The table lists the lattice parameter c, mean nearest-neighbour distance and formation energy of 13 crystals of the NiAs type, calculated with MACE-MPA-0 in MACE 0.3.16. The mean atomic mass follows from the formula alone and does not come from the calculations.

```
crystal  c (Å)  mean atomic mass (u)  mean nearest-neighbour distance (Å)  formation energy (eV/atom)
BN        3.93                  12.4                                 1.75                      0.3622
ScN       5.41                  29.5                                 2.25                     -1.6849
CrP       5.83                  41.5                                 2.33                     -0.4825
NbC       5.24                  52.5                                 2.25                     -0.4782
CoAs      5.02                  66.9                                 2.41                     -0.2580
CuSe      5.55                  71.3                                 2.59                     -0.0642
MnPd      8.56                  80.7                                 2.71                     -0.0630
MnTe      6.26                  91.3                                 2.89                     -0.1424
TaC       5.74                  96.5                                 2.28                     -0.3507
NbRu      5.52                  97.0                                 2.64                      0.1621
NbRh      5.38                  97.9                                 2.65                     -0.0419
PbO       6.36                 111.6                                 2.63                     -1.0224
AgPt      9.67                 151.5                                 2.80                     -0.0423
```

Crystals with a larger lattice parameter c tend to have a larger mean nearest-neighbour distance as well. One counterexample is CrP, whose lattice parameter c of 5.83 Å is larger than that of NbRh (5.38 Å), although its mean nearest-neighbour distance, 2.33 Å, is smaller than the 2.65 Å of NbRh. The same holds for ScN and CoAs: although ScN has a larger lattice parameter c, 5.41 Å compared with 5.02 Å, its mean nearest-neighbour distance (2.25 Å) is smaller than that of CoAs (2.41 Å). Of the crystals in the table, AgPt has the largest lattice parameter c at 9.67 Å, and BN has the smallest, at 3.93 Å.